**Shear modulus, minimum optical phonon frequency, heat capacity at 300 K and maximum zone-centre phonon frequency without LO shift of crystals that contain magnesium**

Each of the 14 crystals that contain magnesium in the table has its shear modulus, minimum optical phonon frequency, heat capacity at 300 K and maximum zone-centre phonon frequency without LO shift listed, as calculated with PET-OMAD-S in UPET.

| crystal | shear modulus (GPa) | min. optical phonon at Γ (cm⁻¹) | isobaric heat capacity at 300 K (J/(K·mol of atoms)) | max. phonon at Γ, no LO shift (cm⁻¹) |
|---|---|---|---|---|
| MgZnGe2O6 (R3) | 78.75 | 131 | 18.5 | 678 |
| MgZnO2 (R3m) | 42.78 | 115 | 19.3 | 535 |
| MgZnO2 (P4/mmm) | 100.16 | 194 | 20.7 | 505 |
| MgGeP2 (I-42d) | 29.96 | 97 | 21.9 | 374 |
| LiMg (WC type) | 12.06 | 154 | 23.4 | 312 |
| BaMg2Si2 (I4/mmm) | 40.80 | 120 | 23.5 | 367 |
| MgNiSb (half-Heusler) | 47.51 | 182 | 23.8 | 260 |
| Mg2Ge (Pnma) | 21.55 | 52 | 24.2 | 289 |
| MgPtSb (half-Heusler) | 34.70 | 137 | 24.2 | 239 |
| MgPdSb (half-Heusler) | 28.05 | 151 | 24.3 | 224 |
| MgTe2 (Pa-3) | 23.85 | 51 | 24.4 | 227 |
| Mg3Bi2 (P-3m1) | 16.24 | 55 | 24.4 | 223 |
| MgCuBi (half-Heusler) | 30.03 | 139 | 24.9 | 193 |
| MgCuPdSn (F-43m) | 27.04 | 89 | 25.3 | 245 |

Of all entries, MgCuPdSn has the highest heat capacity at 300 K (25.3 J/(K·mol of atoms)) and MgZnGe2O6 the lowest heat capacity at 300 K (18.5 J/(K·mol of atoms)). There is a tendency for the maximum zone-centre phonon frequency without LO shift to be lower in crystals whose heat capacity at 300 K is higher. An exception appears with MgCuPdSn (heat capacity at 300 K 25.3 J/(K·mol of atoms), maximum zone-centre phonon frequency without LO shift 245 cm⁻¹) and MgPdSb (heat capacity at 300 K 24.3 J/(K·mol of atoms), maximum zone-centre phonon frequency without LO shift 224 cm⁻¹): the crystal with the higher heat capacity at 300 K, MgCuPdSn, has the higher maximum zone-centre phonon frequency without LO shift. Averaged over the 3 crystals that contain oxygen, the heat capacity at 300 K is 19.5 J/(K·mol of atoms), against 24.0 J/(K·mol of atoms) for the rest.